This screening covered 11 crystals of space group I-42d. Their bulk modulus and Debye temperature were computed with PET-MAD-S 1.6 in UPET and are collected in the table. Unlike the other columns, the mean atomic mass comes from the formula alone, not from the calculations.

```
crystal  bulk modulus (GPa)  mean atomic mass (u)  elastic Debye temperature (K)
CuAsN2                  164                  41.6                         520.25
TlCuTe2                  45                 130.8                         171.59
ZnSiSb2                  55                  84.2                         269.36
CdPbP2                   56                  95.4                         218.04
SiPbC2                  156                  64.8                         497.46
NaSbN2                   69                  43.2                         360.86
Hf2SiN4                 195                  63.0                         490.13
ScInN2                  135                  46.9                         415.37
YCuS2                    67                  54.1                         170.23
CdGeAs2                  61                  83.7                         262.79
Ge2SnN4                 170                  45.7                         527.88
```

On the whole, the higher the Debye temperature, the higher the bulk modulus. ZnSiSb2 goes against the trend when set beside YCuS2. Its Debye temperature is higher, 269.36 K against 170.23 K, while its bulk modulus is lower, 55 GPa against 67 GPa. The tendency fails for CuAsN2 and Hf2SiN4 as well. Although CuAsN2 is the one with the higher Debye temperature, at 520.25 K versus 490.13 K, its bulk modulus of 164 GPa is lower than the 195 GPa of Hf2SiN4. The 5 crystals that contain nitrogen have a mean bulk modulus of 147 GPa, compared with 73 GPa for the rest. Of all the crystals in the table, Hf2SiN4 has the highest bulk modulus (195 GPa) and TlCuTe2 has the lowest bulk modulus (45 GPa).